I calculated the elastic constant C13, volume per atom, Debye temperature and Poisson's ratio of 14 crystals of space group P-6m2 with PET-OMat-S, using UPET, and the values are collected in the table below.

```
crystal    C13 (GPa)  volume per atom (Å³)  elastic Debye temperature (K)  Poisson's ratio
GaIn5N6           86                  14.8                          384.8             0.31
TiTa8AlC6        134                  13.1                          423.0             0.28
NiRu2Mo          164                  13.7                          431.3             0.31
HfTa2N3          236                  11.3                          463.8             0.29
Ni2SeS            96                  14.4                          219.3             0.43
Cr4GaSiC2        131                  10.9                          615.1             0.26
Ta6VSiC4         163                  13.1                          383.2             0.33
ScGaIn2O6        101                  12.6                          478.6             0.32
Cr4GaInC2         93                  12.0                          511.9             0.23
NiRh5            152                  13.7                          375.3             0.34
Ni2AsI            59                  17.9                          196.0             0.40
Zr3W2N5          155                  11.5                          593.5             0.24
Nb2CrN3          129                  10.3                          695.0             0.26
Ti6CrSiC4        124                  12.1                          686.9             0.27
```

There is a loose tendency for crystals with a higher Poisson's ratio to have a lower Debye temperature. Compare ScGaIn2O6 with TiTa8AlC6. The Poisson's ratio of ScGaIn2O6 is 0.32, that of TiTa8AlC6 0.28, but the Debye temperature of ScGaIn2O6, 478.6 K, is higher than that of TiTa8AlC6, 423.0 K. Of all the crystals here, Ni2SeS has the highest Poisson's ratio, 0.43, and Cr4GaInC2 the lowest Poisson's ratio, 0.23. For the 4 crystals that contain nickel I get a mean Poisson's ratio of 0.37, against 0.28 for all the others.